For 11 point defects in crystals that contain nitrogen, the table gives distance to the site's neighbours, maximum gap near the Fermi level, substitution energy and change in volume per atom as calculated with PBEsol in VASP 6.6.1.

| crystal | crystal structure | defect | mean distance to neighbours (Å) | max. gap near the Fermi level (eV) | substitution energy (eV) | change in volume (%) |
|---|---|---|---|---|---|---|
| Sc4AlN5 | R-3m | Cd-doped, cell of 40 atoms | 2.281 | 0.238 | 5.143 | 2.252 |
| AlN | P6_3/mmc | Ge-doped, cell of 32 atoms | 2.039 | 1.900 | 4.959 | 1.879 |
| Si5GeN8 | I-4 | S-doped, cell of 28 atoms | 2.198 | 1.582 | 4.466 | 4.697 |
| ScAlN2 | R-3m | Sn-doped, cell of 28 atoms | 2.166 | 0.923 | 4.043 | 2.706 |
| AlGa5N6 | R3 | As-doped, cell of 48 atoms | 2.265 | 1.731 | 3.370 | 3.165 |
| Si3Ge3N8 | C2 | C-doped, cell of 28 atoms | 1.863 | 1.530 | 3.028 | 1.151 |
| Al2InN3 | P3m1 | Ge-doped, cell of 36 atoms | 1.912 | 0.481 | 2.935 | 0.231 |
| ScInN2 | P4/mmm | Ca-doped, cell of 32 atoms | 2.402 | 0.483 | 2.635 | 1.291 |
| NaCNO | R3m | P-doped, cell of 32 atoms | 1.585 | 3.261 | 2.276 | 5.877 |
| Sc2GaN3 | I4/mmm | Cd-doped, cell of 30 atoms | 2.370 | 0.420 | 2.027 | 2.145 |
| Al2Ga3N5 | Cm | Si-doped, cell of 30 atoms | 1.785 | 2.514 | 1.901 | −0.247 |

The maximum gap near the Fermi level is largest for P-doped NaCNO (3.261 eV) and smallest for Cd-doped Sc4AlN5 (0.238 eV). In most cases, the maximum gap near the Fermi level is smaller where the distance to the site's neighbours is larger. Against the trend, the maximum gap near the Fermi level of As-doped AlGa5N6 (1.731 eV) is larger than that of Ge-doped Al2InN3 (0.481 eV), even though the distance to the site's neighbours of As-doped AlGa5N6 is larger, 2.265 Å against 1.912 Å. Likewise, Ge-doped AlN has a larger distance to the site's neighbours than C-doped Si3Ge3N8 (2.039 Å vs. 1.863 Å), and still the maximum gap near the Fermi level of Ge-doped AlN, 1.900 eV, is larger than that of C-doped Si3Ge3N8, 1.530 eV. On average, the maximum gap near the Fermi level is 0.516 eV for the 4 crystals that contain scandium and 1.857 eV for the others. Cd-doped Sc4AlN5 and As-doped AlGa5N6 have nearly the same distance to the site's neighbours, 2.281 Å and 2.265 Å, yet clearly different values of maximum gap near the Fermi level: 0.238 eV and 1.731 eV.

The defects are neutral, and their energies are for atoms exchanged with the pure elements.